Below you will find 15 crystals of space group Cmmm, together with their formation energy, density of states near the Fermi level and Fermi velocity. These numbers were calculated using SIESTA and LDA. Only the mean atomic mass column was not calculated in this way: it is taken from the formula.

```
crystal,formation energy (eV/atom),DOS within 0.2 eV of the Fermi level (states/eV per atom),mean Fermi velocity (×10⁵ m/s),mean atomic mass (u)
Ta2AlGa,-0.1976,0.395,5.67,114.7
TaSi,-0.3011,0.406,8.46,104.5
HfTi2N,-1.3695,0.422,3.83,72.1
TiAl2W,-0.2199,0.520,4.26,71.4
WMo,-0.0046,0.546,7.95,139.9
WSi,0.1249,0.552,8.44,106.0
NbW,-0.0583,0.572,8.13,138.4
NbMo,-0.0905,0.588,8.17,94.4
Co2WMo,-0.0408,0.599,4.90,99.4
HfW2N,-0.6407,0.685,3.72,140.0
TaCo2Mo,-0.1081,0.909,4.05,98.7
TiCo2Mo,-0.1860,1.024,3.45,65.4
AuPt3,0.0531,1.145,4.01,195.6
AuPd3,-0.0154,1.440,2.81,129.1
AuRh3,0.2006,1.625,3.21,126.4
```

The Fermi velocity ranges from 2.81 ×10⁵ m/s for AuPd3 up to 8.46 ×10⁵ m/s for TaSi. There is a tendency here: the higher the density of states near the Fermi level, the lower the Fermi velocity. It does not hold for every pair. Compared with HfTi2N, NbMo has the higher density of states near the Fermi level (0.588 states/eV per atom against 0.422 states/eV per atom), yet its Fermi velocity of 8.17 ×10⁵ m/s is higher than the 3.83 ×10⁵ m/s of HfTi2N. Compare NbMo with Co2WMo. Their density of states near the Fermi level is almost identical, at 0.588 states/eV per atom and 0.599 states/eV per atom, yet the Fermi velocity is 8.17 ×10⁵ m/s for NbMo and 4.90 ×10⁵ m/s for Co2WMo. Splitting the table in two is useful here: the 3 crystals that contain gold average 3.34 ×10⁵ m/s in Fermi velocity, and the others average 5.92 ×10⁵ m/s.